# Longitudinal speed of sound and mean nearest-neighbour distance: values for crystals that contain scandium

Listed here are 10 crystals that contain scandium with their longitudinal speed of sound and mean nearest-neighbour distance. The values were calculated with LDA, using SIESTA.

```json
[
  {"crystal": "Sc3InN4 (Pm-3m)", "longitudinal speed of sound (km/s)": 8.6, "mean nearest-neighbour distance (Å)": 2.2465},
  {"crystal": "Sc2GaN3 (P-3m1)", "longitudinal speed of sound (km/s)": 8.6, "mean nearest-neighbour distance (Å)": 2.1710},
  {"crystal": "YScN2 (P4/mmm)", "longitudinal speed of sound (km/s)": 8.6, "mean nearest-neighbour distance (Å)": 2.3215},
  {"crystal": "Sc3AlN (Pm-3m)", "longitudinal speed of sound (km/s)": 8.4, "mean nearest-neighbour distance (Å)": 2.3479},
  {"crystal": "ScAl3 (Cu3Au type)", "longitudinal speed of sound (km/s)": 7.8, "mean nearest-neighbour distance (Å)": 2.8511},
  {"crystal": "ScInN2 (P4/mmm)", "longitudinal speed of sound (km/s)": 7.4, "mean nearest-neighbour distance (Å)": 2.2638},
  {"crystal": "ScNiP (half-Heusler)", "longitudinal speed of sound (km/s)": 7.3, "mean nearest-neighbour distance (Å)": 2.4101},
  {"crystal": "ScSi3 (Cu3Au type)", "longitudinal speed of sound (km/s)": 6.9, "mean nearest-neighbour distance (Å)": 2.7557},
  {"crystal": "ScAlAs2 (P4/mmm)", "longitudinal speed of sound (km/s)": 5.6, "mean nearest-neighbour distance (Å)": 2.6446},
  {"crystal": "Sc2Te3 (R-3m)", "longitudinal speed of sound (km/s)": 3.5, "mean nearest-neighbour distance (Å)": 2.8282}
]
```

There is a general tendency for the mean nearest-neighbour distance to be smaller in crystals with a higher longitudinal speed of sound. The tendency does not hold for ScAl3 and ScAlAs2. With a longitudinal speed of sound of 7.8 km/s, ScAl3 exceeds ScAlAs2 (5.6 km/s), while its mean nearest-neighbour distance of 2.8511 Å is larger than the 2.6446 Å of ScAlAs2.

A further exception is found in Sc3AlN and ScInN2. Although the longitudinal speed of sound of Sc3AlN is higher, at 8.4 km/s compared with 7.4 km/s, its mean nearest-neighbour distance (2.3479 Å) is larger than that of ScInN2 (2.2638 Å). Splitting the table gives a mean longitudinal speed of sound of 8.3 km/s for the 5 crystals that contain nitrogen and of 6.2 km/s for all others.